Films that contain tantalum: minimum direct gap, ionisation energy and electron affinity

Table contents: minimum direct gap, ionisation energy and electron affinity of 9 films that contain tantalum, from PBE0@PBE calculations performed with GPAW. All structures had been relaxed with PBE prior to these calculations.

\begin{tabular}{lrrrrr}
\hline
crystal & crystal structure & film & minimum direct gap (eV) & ionisation energy (eV) & electron affinity (eV) \\
\hline
YTaO4(010) & P2/c & 5.5 Å & 7.317 & 9.267 & 1.949 \\
TaAlO4(110) & C2/m & 10.9 Å & 6.487 & 8.629 & 2.238 \\
TaNbO5(010) & Cm & 3.9 Å & 5.449 & 8.331 & 2.959 \\
Na2TaNbO6(11-20) & R-3 & 11.1 Å & 5.440 & 7.983 & 2.612 \\
LiTaO3(11-20) & R3c & 5.2 Å & 6.339 & 7.899 & 1.589 \\
TaNO(001) & P2\_1/c & 5.2 Å & 3.798 & 7.490 & 3.738 \\
Ta2O5(010) & Cmmm & 19.7 Å & 4.437 & 7.239 & 3.776 \\
Ta3N5(001) & Cmcm & 20.7 Å & 3.241 & 5.833 & 2.780 \\
TaGaC2(11-20) & R3m & 3.4 Å & 2.325 & 4.974 & 2.649 \\
\hline
\end{tabular}

The minimum direct gap of YTaO4(010), 7.317 eV, is the maximum of the set. The minimum, 2.325 eV, belongs to TaGaC2(11-20). A higher ionisation energy is mostly accompanied by a larger minimum direct gap. TaNbO5(010) deviates from this trend: its ionisation energy (8.331 eV) exceeds that of LiTaO3(11-20) (7.899 eV), yet its minimum direct gap (5.449 eV) is smaller than that of LiTaO3(11-20) (6.339 eV).